Calculated distance to the site's neighbours and change in volume per atom for point defects in crystals that contain cobalt

Below you will find distance to the site's neighbours and change in volume per atom of 8 point defects in crystals that contain cobalt. The numbers come from PBEsol calculations run in VASP 6.6.1.

\begin{tabular}{lrrrr}
\hline
crystal & crystal structure & defect & mean distance to neighbours (Å) & change in volume (\%) \\
\hline
NaCoCl3 & Cmcm & Ca-doped, cell of 30 atoms & 2.859 & -0.381 \\
Al7Co & P2/m & 14.3\% Ge & 2.853 & 0.677 \\
Al6CoCu2Ag & P3m1 & Pt-doped, cell of 30 atoms & 2.669 & 0.974 \\
Fe5Co4Pt & P4/mmm & 12.5\% Ni & 2.570 & 0.138 \\
TaCo6W & P4/mmm & Fe-doped, cell of 32 atoms & 2.474 & -0.881 \\
VCoNiSi3 & R3m & 25\% Ru & 2.400 & 2.559 \\
CoNiO2 & R-3m & 12.5\% F & 2.242 & 3.866 \\
Ba2CoWO6 & Fm-3m & In-doped, cell of 40 atoms & 2.111 & 2.638 \\
\hline
\end{tabular}

In most cases a larger change in volume per atom goes along with a smaller distance to the site's neighbours. Compare Al7Co with 14.3% Ge with Fe-doped TaCo6W: Al7Co with 14.3% Ge has the larger change in volume per atom, 0.677 % against -0.881 %, and still its distance to the site's neighbours is larger, 2.853 Å against 2.474 Å. The change in volume per atom is largest for CoNiO2 with 12.5% F, at 3.866 %, and smallest for Fe-doped TaCo6W, at -0.881 %.